Elemental crystals: volume per atom and maximum zone-centre phonon frequency without LO shift

The volume per atom and maximum zone-centre phonon frequency without LO shift of 9 elemental crystals were obtained from AM05 calculations run in VASP, and the results are tabulated here.

<table>
<tr><th>crystal</th><th>volume per atom (Å³)</th><th>max. phonon at Γ, no LO shift (cm⁻¹)</th></tr>
<tr><td>Y (hcp)</td><td>31.623</td><td>155.04</td></tr>
<tr><td>C (diamond)</td><td>5.606</td><td>1312.44</td></tr>
<tr><td>Ge (diamond)</td><td>23.232</td><td>286.66</td></tr>
<tr><td>Sn (diamond)</td><td>35.331</td><td>182.65</td></tr>
<tr><td>La (hcp)</td><td>35.135</td><td>80.86</td></tr>
<tr><td>Ge (P6_3/mmc)</td><td>23.219</td><td>286.05</td></tr>
<tr><td>Ti (hcp)</td><td>16.740</td><td>194.00</td></tr>
<tr><td>Si (diamond)</td><td>20.089</td><td>508.88</td></tr>
<tr><td>B (R-3m)</td><td>7.149</td><td>1184.92</td></tr>
</table>

The highest maximum zone-centre phonon frequency without LO shift in the table, 1312.44 cm⁻¹, was found for C. The lowest, 80.86 cm⁻¹, was found for La. Crystals with a larger volume per atom mostly had a lower maximum zone-centre phonon frequency without LO shift. One counterexample was Ge (diamond), whose volume per atom of 23.232 Å³ was larger than that of Ti, at 16.740 Å³. Its maximum zone-centre phonon frequency without LO shift, 286.66 cm⁻¹, was nevertheless higher than the 194.00 cm⁻¹ found for Ti.